# Calculated change in volume per atom and density of states near the Fermi level of chlorine-doped crystals that contain carbon

The change in volume per atom and density of states near the Fermi level of 7 chlorine-doped crystals that contain carbon were computed with PBEsol. GPAW 26.7.0 was used for all runs, and the table shows the results.

```
crystal  crystal structure                      defect  change in volume (%)  DOS within 0.4 eV of the Fermi level (states/eV per atom)
LiB3C3                Amm2  Cl-doped, cell of 28 atoms                  5.26                                                       0.26
YB2C2               P4/mbm  Cl-doped, cell of 40 atoms                  4.23                                                       0.15
W2C                  P-31m  Cl-doped, cell of 27 atoms                  3.70                                                       0.57
TaNbC2               P-3m1  Cl-doped, cell of 32 atoms                  3.40                                                       0.39
ZrHf2C3              P-3m1  Cl-doped, cell of 24 atoms                  2.97                                                       0.19
WMo3C4            P6_3/mmc  Cl-doped, cell of 32 atoms                  2.24                                                       0.30
Ge3C2S2                 P3  Cl-doped, cell of 28 atoms                  1.94                                                       0.24
```

At the top of the range in change in volume per atom is Cl-doped LiB3C3, with 5.26 %. At the bottom is Cl-doped Ge3C2S2, with 1.94 %. Across these crystals, the change in volume per atom says little about the density of states near the Fermi level.